Below are 10 crystals of four elements. For each one, MACE 0.3.16 calculations at the MACE-MPA-0 level give the maximum zone-centre phonon frequency without LO shift, mean nearest-neighbour distance and Poisson's ratio shown.

```
crystal	structure	max. phonon at Γ, no LO shift (cm⁻¹)	mean nearest-neighbour distance (Å)	Poisson's ratio
CoAgAu2Sn4	P2/m	195.59	2.6781	0.36
LiCuPt2O6	R32	592.60	1.8994	0.36
Nb6AlSiC4	P-6m2	560.04	2.3018	0.29
LiAgPtSn	F-43m	291.47	2.8166	0.41
Ba2YNbO6	Fm-3m	770.58	2.2491	0.28
Ga2InBiO6	P-3m1	605.74	2.0338	0.33
BaSr2Nb3O9	P4/mmm	560.32	2.2082	0.31
YSc2Al2P5	R3m	326.66	2.6012	0.28
ZrHgB2O6	R-3	1142.01	1.5659	0.39
V3CoNi3Si	Pm	319.36	2.4354	0.38
```

The maximum zone-centre phonon frequency without LO shift is highest for ZrHgB2O6, at 1142.01 cm⁻¹, and lowest for CoAgAu2Sn4, at 195.59 cm⁻¹. In general, a higher maximum zone-centre phonon frequency without LO shift goes with a smaller mean nearest-neighbour distance in this table. The tendency breaks for Ba2YNbO6 and LiCuPt2O6. With 770.58 cm⁻¹ against 592.60 cm⁻¹, the maximum zone-centre phonon frequency without LO shift of Ba2YNbO6 is higher, yet its mean nearest-neighbour distance (2.2491 Å) is larger than that of LiCuPt2O6 (1.8994 Å).